This table collects calculated bulk modulus, longitudinal speed of sound and Young's modulus for 17 crystals that contain zinc. The calculations were carried out in SevenNet with SevenNet-0.

| crystal | structure | bulk modulus (GPa) | longitudinal speed of sound (km/s) | Young's modulus (GPa) |
|---|---|---|---|---|
| K2ZnCdF6 | P4/mmm | 59 | 4.88 | 63.3 |
| ZnCd6Hg3Te8Se2 | C2 | 36 | 2.87 | 28.3 |
| ZnGeN2 | R3m | 156 | 6.50 | 173.8 |
| Zn6Te5Se | C2/m | 54 | 3.43 | 47.9 |
| Zn4Sn4Sb2AsP5 | P1 | 55 | 3.99 | 48.0 |
| ZnCdO2 | R3m | 107 | 4.86 | 71.2 |
| ZnGeAs2 | R3m | 51 | 3.59 | 28.6 |
| MgZnSi4O10 | Amm2 | 150 | 8.10 | 196.0 |
| Ba2ZnB6O12 | R-3 | 57 | 4.78 | 63.6 |
| Zn5Te3Se2 | Cm | 47 | 3.62 | 44.9 |
| V2ZnCdO7 | C2 | 91 | 5.07 | 42.0 |
| Zn3Al | P6_3/mmc | 58 | 3.56 | 34.9 |
| Gd3ZnC | Pm-3m | 76 | 3.99 | 88.5 |
| MgHf2ZnO6 | R3 | 152 | 5.43 | 148.4 |
| Mn2ZnAl4Ni | Pmmm | 128 | 5.92 | 114.2 |
| ZnCd4Te4Se | R3m | 36 | 3.01 | 28.1 |
| MgZnIn4O8 | F-43m | 131 | 5.68 | 129.4 |

Crystals whose bulk modulus is higher mostly turn out to have a higher longitudinal speed of sound as well. One exception concerns Zn6Te5Se and Zn5Te3Se2. The bulk modulus is higher for Zn6Te5Se (54 GPa) than for Zn5Te3Se2 (47 GPa), while the longitudinal speed of sound of Zn6Te5Se, at 3.43 km/s, is lower than that of Zn5Te3Se2, at 3.62 km/s. Likewise, Zn3Al has a higher bulk modulus than Zn4Sn4Sb2AsP5 (58 GPa and 55 GPa respectively), but the longitudinal speed of sound of Zn3Al is lower, with 3.56 km/s against 3.99 km/s.